Results for crystals that contain carbon: elastic constant C44, mean nearest-neighbour distance, shear modulus and elastic constant C33

Using UPET with PET-OMat-S, we computed the elastic constant C44, mean nearest-neighbour distance, shear modulus and elastic constant C33 of 10 crystals that contain carbon. The table gives the values.

```json
[
  {"crystal": "Na4Ca2CS2 (P4/mmm)", "C44 (GPa)": 15.51, "mean nearest-neighbour distance (Å)": 2.6093, "shear modulus (GPa)": 14.85, "C33 (GPa)": 31.7},
  {"crystal": "HfSiC2 (P-4m2)", "C44 (GPa)": 4.13, "mean nearest-neighbour distance (Å)": 2.0032, "shear modulus (GPa)": 27.50, "C33 (GPa)": 280.7},
  {"crystal": "TiAlC2 (R-3m)", "C44 (GPa)": 78.11, "mean nearest-neighbour distance (Å)": 2.1536, "shear modulus (GPa)": 90.38, "C33 (GPa)": 309.8},
  {"crystal": "TiAlCN (P4/mmm)", "C44 (GPa)": 141.91, "mean nearest-neighbour distance (Å)": 2.1120, "shear modulus (GPa)": 144.53, "C33 (GPa)": 365.1},
  {"crystal": "Nb4V2C3 (P-3m1)", "C44 (GPa)": 38.08, "mean nearest-neighbour distance (Å)": 2.1382, "shear modulus (GPa)": 64.26, "C33 (GPa)": 368.7},
  {"crystal": "Zr2Hf2C3N (R-3m)", "C44 (GPa)": 170.68, "mean nearest-neighbour distance (Å)": 2.2973, "shear modulus (GPa)": 166.18, "C33 (GPa)": 439.1},
  {"crystal": "Si3GeC4 (P3m1)", "C44 (GPa)": 147.21, "mean nearest-neighbour distance (Å)": 1.9038, "shear modulus (GPa)": 172.33, "C33 (GPa)": 496.3},
  {"crystal": "Nb4C5 (I4/m)", "C44 (GPa)": 121.71, "mean nearest-neighbour distance (Å)": 2.1841, "shear modulus (GPa)": 147.40, "C33 (GPa)": 554.6},
  {"crystal": "Ta2W3CN4 (P-6m2)", "C44 (GPa)": 99.87, "mean nearest-neighbour distance (Å)": 2.1918, "shear modulus (GPa)": 146.70, "C33 (GPa)": 596.0},
  {"crystal": "Nb5CN4 (I4/m)", "C44 (GPa)": 88.72, "mean nearest-neighbour distance (Å)": 2.1798, "shear modulus (GPa)": 117.44, "C33 (GPa)": 630.5}
]
```

As a tendency, a higher elastic constant C33 went with a higher shear modulus in this table. An exception to this was found in Nb5CN4 compared with Zr2Hf2C3N: 630.5 GPa against 439.1 GPa for the elastic constant C33, which is higher for Nb5CN4, but 117.44 GPa against 166.18 GPa for the shear modulus, which is lower for Nb5CN4. We split the table into the 4 crystals that contain nitrogen and the rest. Their mean elastic constants C33 were 507.7 GPa and 340.3 GPa.